We calculated the maximum atomic spin moments of 8 crystals that contain tin with PBEsol, using GPAW 26.7.0, and collect the results in the table below. Structural relaxation had been carried out separately with rev-vdW-DF2 before the properties were computed. The mean atomic mass is determined by the composition and is therefore not an outcome of the calculations.

```
crystal,mean atomic mass (u),max. spin moment of an atom (μB)
Ti2Si3Sn2C3 (P3m1),45.3,0.3
V4Ge3Sn2C3 (P3m1),57.9,1.5
VSnSe2S2 (P-3m1),65.3,1.1
ReSnSeS3 (P3m1),80.0,0.7
VSn2Se6 (P-3m1),84.7,1.4
ReSnSe2S2 (P3m1),87.8,0.7
ZrReSnSe6 (P3m1),96.7,0.8
ReSnSe4 (P2/m),103.5,0.6
```

The maximum atomic spin moment ranges from 0.3 μB for Ti2Si3Sn2C3 to 1.5 μB for V4Ge3Sn2C3. We find no evident connection between the maximum atomic spin moment and the mean atomic mass for this set of crystals. A mean maximum atomic spin moment of 1.3 μB is found for the 3 crystals that contain vanadium, and one of 0.6 μB for all others.